# Values of volume per atom and minimum direct gap for crystals that contain iodine

This table contains calculated volume per atom and minimum direct gap for 10 crystals that contain iodine. Method: PBEsol. Code: Quantum ESPRESSO 7.5. The mean atomic mass is fixed by the formula and does not depend on the calculations.

```
crystal      structure  volume per atom (Å³)  mean atomic mass (u)  minimum direct gap (eV)
RbIO3              R3m                17.810                 52.07                      2.4
RbSrI3            Pnma                43.189                110.76                      3.5
KIO4            I4_1/a                17.084                 38.33                      2.4
RbI          rock salt                48.466                106.18                      3.8
Ca2PI             R-3m                28.530                 59.51                      1.8
Cs2GePbI6        Fm-3m                44.011                130.71                      0.7
PbIF            P4/nmm                26.184                117.70                      1.8
CsPbIBrCl         Pmmm                41.433                116.47                      1.3
LiI        zinc blende                31.705                 66.92                      4.3
Li4IN             R-3m                15.269                 28.11                      1.9
```

- The volume per atom is largest for RbI and smallest for Li4IN, at 48.466 Å³ and 15.269 Å³ respectively.
- Crystals with a larger volume per atom tend to have a higher mean atomic mass.
- A deviation: RbI has volume per atom 48.466 Å³ and mean atomic mass 106.18 u, while PbIF has volume per atom 26.184 Å³ and mean atomic mass 117.70 u. Although the volume per atom of RbI is larger, its mean atomic mass is lower.